## Mean nearest-neighbour distance and formation energy of crystals that contain silver, a worked exercise

The mean nearest-neighbour distance and formation energy of 10 crystals that contain silver appear in the table that follows. They come from calculations with MACE-MPA-0, carried out in MACE 0.3.16. The mean atomic mass column is obtained from the formula alone, not from the computed results.

```
crystal             mean atomic mass (u)  mean nearest-neighbour distance (Å)  formation energy (eV/atom)
NiAg2Hg (C2/m)                     118.8                                 2.72                       0.164
AgTe (zinc blende)                 117.7                                 2.76                       0.037
AgSbTeSe (P3m1)                    109.1                                 2.96                      -0.122
Ag2GePbSe4 (Ama2)                  101.4                                 2.55                      -0.292
CaAg4As2 (R-3m)                     88.8                                 2.77                      -0.295
InAg3O2 (R-3m)                      78.4                                 2.14                      -0.286
BaHfAg2O4 (C2/m)                    74.4                                 2.15                      -2.140
Sr2Mg3InAg2 (I4mm)                  72.3                                 3.10                      -0.140
Y2CuAgO4 (P-3m1)                    51.7                                 2.04                      -2.455
VAgS3 (R3c)                         51.0                                 2.30                      -0.373
```

Of all the crystals listed, NiAg2Hg has the highest formation energy (0.164 eV/atom) and Y2CuAgO4 the lowest (-2.455 eV/atom). The mean atomic mass and the formation energy broadly rise together: the crystals with a higher mean atomic mass are, for the most part, those with a higher formation energy. Compare CaAg4As2 with Sr2Mg3InAg2. The mean atomic mass of CaAg4As2 is higher (88.8 u against 72.3 u), while its formation energy is lower (-0.295 eV/atom against -0.140 eV/atom). Of the crystals listed, 3 contain oxygen. Their mean formation energy is -1.627 eV/atom, against -0.146 eV/atom for the others.